**Computed electron affinity and minimum direct gap for sheets that contain chlorine**

We calculated the electron affinity and minimum direct gap of 8 sheets that contain chlorine with LDA, using GPAW 26.7.0, and collected the results in the table below. Relaxation of the structures was done separately, with r2SCAN+D3(BJ).

| crystal | form | electron affinity (eV) | minimum direct gap (eV) |
|---|---|---|---|
| CdCl2 | 4 layers | 4.795 | 3.43 |
| ScAlCl6 | single layer | 4.489 | 3.69 |
| Cd3Br4Cl2 | 2 layers | 4.447 | 3.15 |
| YCl3 | 2 layers | 3.833 | 4.55 |
| MgCl2 | single layer | 3.404 | 4.45 |
| AlCl3 | 4 layers | 2.381 | 5.28 |
| AlClO | 2 layers | 2.258 | 5.97 |
| BeCl2 | 2 layers | 1.682 | 6.49 |

By minimum direct gap, BeCl2 comes out on top with 6.49 eV and Cd3Br4Cl2 at the bottom with 3.15 eV. Where the electron affinity is larger, the minimum direct gap is usually smaller. CdCl2 and Cd3Br4Cl2 run the other way. The electron affinity of CdCl2, at 4.795 eV, is larger than the 4.447 eV of Cd3Br4Cl2, yet the minimum direct gap of CdCl2 is larger, at 3.43 eV against 3.15 eV.